In this example, GPAW and WC were used to calculate the density of states near the Fermi level, formation energy and volume per atom for 6 crystals with the zinc-blende structure, and the results are collected in the table below.

```
crystal  DOS within 0.2 eV of the Fermi level (states/eV per atom)  formation energy (eV/atom)  volume per atom (Å³)
InBi                                                          0.09                      0.0439                 37.63
TaSn                                                          1.14                      1.6137                 30.33
GeSn                                                          0.05                      0.0245                 28.56
TaGe                                                          0.83                      1.0757                 24.31
TaC                                                           0.36                     −0.0770                 13.81
VN                                                            1.08                     −0.9132                 10.64
```

As a general pattern, the formation energy tends to be higher where the volume per atom is larger. Some crystals may not follow it. Exceptions do occur, such as InBi compared with TaSn. With 37.63 Å³ against 30.33 Å³, InBi has the larger volume per atom, but its formation energy (0.0439 eV/atom) is lower than that of TaSn (1.6137 eV/atom). Looking down the column, InBi has the largest volume per atom in the table (37.63 Å³), while VN has the smallest (10.64 Å³).